We calculated the distance to the site's neighbours and substitution energy of 16 aluminium-doped crystals with PBE+D3(BJ) in VASP 6.6.1. The table gives the values.

| crystal | crystal structure | defect | mean distance to neighbours (Å) | substitution energy (eV) |
|---|---|---|---|---|
| Sn3Se2S4 | P-3m1 | Al-doped, cell of 36 atoms | 2.4785 | −0.505 |
| TiSn2S6 | C2/m | Al-doped, cell of 27 atoms | 2.4365 | −0.938 |
| VW2MoS8 | Pmm2 | Al-doped, cell of 24 atoms | 2.4017 | 2.349 |
| CdHgBr4 | P-4m2 | Al-doped, +2% biaxial strain in the (001) plane, cell of 24 atoms | 2.3528 | 0.043 |
| Ti2Sn2SeS7 | P3m1 | Al-doped, cell of 36 atoms | 2.4197 | −0.866 |
| TiSnTe4 | P3m1 | Al-doped, cell of 24 atoms | 2.7662 | −0.721 |
| ZrPtSe4 | P-3m1 | Al-doped, cell of 24 atoms | 2.5462 | −0.679 |
| ReSnSeS3 | P3m1 | Al-doped, cell of 24 atoms | 2.5057 | −1.804 |
| ZrNbTeS3 | P3m1 | Al-doped, cell of 24 atoms | 2.2110 | 1.025 |
| MoSeS | P-6m2 | Al-doped, cell of 24 atoms | 2.4169 | 2.829 |
| WMo2SeS5 | P3m1 | Al-doped, cell of 36 atoms | 2.3959 | 2.769 |
| SnO | P4/nmm | Al-doped, cell of 32 atoms | 1.8312 | −1.205 |
| Pt3Se4S2 | P-3m1 | Al-doped, cell of 36 atoms | 2.5296 | −1.143 |
| ZrSn2Se5S | P3m1 | Al-doped, cell of 36 atoms | 2.5910 | −0.383 |
| SnPb2I6 | P3m1 | Al-doped, cell of 36 atoms | 2.9716 | 1.229 |
| PtTeSe | P3m1 | Al-doped, cell of 27 atoms | 2.6252 | −0.178 |

Within this set, knowing the distance to the site's neighbours of a crystal said little about its substitution energy. A nearly equal distance to the site's neighbours did not mean a similar substitution energy: Al-doped VW2MoS8 (2.4017 Å) and Al-doped Ti2Sn2SeS7 (2.4197 Å) gave a substitution energy of 2.349 eV and −0.866 eV, respectively. The distance to the site's neighbours ranged from 1.8312 Å for Al-doped SnO to 2.9716 Å for Al-doped SnPb2I6, so these two crystals had the smallest and the largest distance to the site's neighbours in the set.

We considered neutral defects only, and their energies assumed that atoms were exchanged with the pure elements.